Computed formation energy and effective electron mass for crystals that contain indium

Calculations with r2SCAN in the unnamed code gave the formation energy and effective electron mass of 14 crystals that contain indium, which are collected in the table below.

| crystal | formation energy (eV/atom) | electron mass (mₑ) |
|---|---|---|
| ScInSi2O7 (C2) | -2.9758 | 0.55 |
| YAlIn2O6 (R3) | -2.6406 | 0.33 |
| ScGa2InO6 (R3) | -2.4222 | 0.32 |
| LuInO3 (R-3c) | -2.6657 | 0.31 |
| YSc7In4N12 (I4mm) | -1.3689 | 0.30 |
| Ga3InTe2S4 (Cm) | -0.6998 | 0.28 |
| Ba2InSbO6 (P4/mmm) | -2.3421 | 0.25 |
| Cs2InAgBr6 (Fm-3m) | -1.4861 | 0.21 |
| Y7ScIn4N12 (I4/mmm) | -1.2705 | 0.12 |
| GaIn4P5 (R3m) | -0.3805 | 0.10 |
| GaInN2 (Pmn2_1) | -0.3235 | 0.08 |
| Al2In3As5 (R3m) | -0.4625 | 0.06 |
| Al3Ga2InSb6 (P3m1) | -0.2287 | 0.06 |
| Ga7InAs8 (Pm) | -0.4335 | 0.05 |

Of the crystals in the table, Al3Ga2InSb6 had the highest formation energy, at -0.2287 eV/atom, and ScInSi2O7 the lowest, at -2.9758 eV/atom. On the whole, where the effective electron mass was larger, the formation energy was lower. One exception was YSc7In4N12, whose effective electron mass of 0.30 mₑ was larger than the 0.25 mₑ of Ba2InSbO6, while its formation energy, -1.3689 eV/atom, was higher than that of Ba2InSbO6, -2.3421 eV/atom.